## A table of electron affinity, minimum direct gap and surface energy for films that contain gallium

For this part of the report we calculated the electron affinity, minimum direct gap and surface energy of 9 films that contain gallium using PBEsol in VASP, and the results are collected in the table.

| crystal | crystal structure | film | electron affinity (eV) | minimum direct gap (eV) | surface energy (J/m²) |
|---|---|---|---|---|---|
| Al2Ga3As5(11-20) | R3m | 4.0 Å | 3.761 | 1.805 | 0.60 |
| GaIn4Sb5(11-20) | R3m | 9.1 Å | 3.923 | 0.816 | 0.43 |
| LiGaS2(10-10) | P-3m1 | 15.3 Å | 4.943 | 1.463 | 0.51 |
| GaSb(11-20) | wurtzite | 6.5 Å | 4.491 | 0.888 | 0.51 |
| Al3Ga2Sb5(100) | C2 | 14.5 Å | 4.200 | 0.425 | 0.82 |
| Ga2InAsP2(010) | Cm | 6.0 Å | 4.845 | 0.861 | 0.77 |
| Ga3AlAs4(11-20) | R3m | 10.0 Å | 4.376 | 0.998 | 0.73 |
| GaTlAsP(11-20) | P3m1 | 10.2 Å | 4.270 | 0.615 | 0.33 |
| Ga3InC3(11-20) | P-6m2 | 3.4 Å | 4.235 | 0.690 | 1.19 |

Looking at the electron affinity, the two ends are LiGaS2(10-10) (4.943 eV) and Al2Ga3As5(11-20) (3.761 eV). In this table we could not see any clear relation between the electron affinity and the minimum direct gap. On average, the electron affinity is 4.112 eV for the 3 crystals that contain aluminium and 4.451 eV for the rest.